Calculations with PET-OMat-S in UPET 0.3.1 give the density and elastic constant C11 shown here. The set holds 9 crystals that contain antimony.

<table>
<tr><th>crystal</th><th>structure</th><th>density (g/cm³)</th><th>C11 (GPa)</th></tr>
<tr><td>Fe2SbBr</td><td>R-3m</td><td>6.395</td><td>51.97</td></tr>
<tr><td>Si3Sb4</td><td>P31c</td><td>4.488</td><td>57.03</td></tr>
<tr><td>Y2Ni2BiSb</td><td>R3m</td><td>7.856</td><td>155.25</td></tr>
<tr><td>Ni2CuSb</td><td>Heusler</td><td>9.402</td><td>149.79</td></tr>
<tr><td>Sn3Sb4</td><td>P6_3/m</td><td>5.138</td><td>15.66</td></tr>
<tr><td>GaCu3Ag3Sb</td><td>R3m</td><td>8.761</td><td>118.89</td></tr>
<tr><td>Al2Ga2SbAs3</td><td>R3m</td><td>4.441</td><td>106.44</td></tr>
<tr><td>YbNiSb</td><td>half-Heusler</td><td>9.504</td><td>188.41</td></tr>
<tr><td>AgSb3</td><td>Cu3Au type</td><td>7.664</td><td>62.41</td></tr>
</table>

Elastic constant C11 and density tend to move together. Where the elastic constant C11 is higher, the density is mostly higher. One exception is Al2Ga2SbAs3 compared with Fe2SbBr. The elastic constant C11 of Al2Ga2SbAs3 is higher (106.44 GPa against 51.97 GPa). Its density, 4.441 g/cm³, is still lower than the 6.395 g/cm³ of Fe2SbBr. Of all the crystals here, YbNiSb has the highest elastic constant C11. Its value is 188.41 GPa. The lowest elastic constant C11 is that of Sn3Sb4, 15.66 GPa. Split the table in two. The 3 crystals that contain nickel average 164.48 GPa in elastic constant C11, the others 68.73 GPa.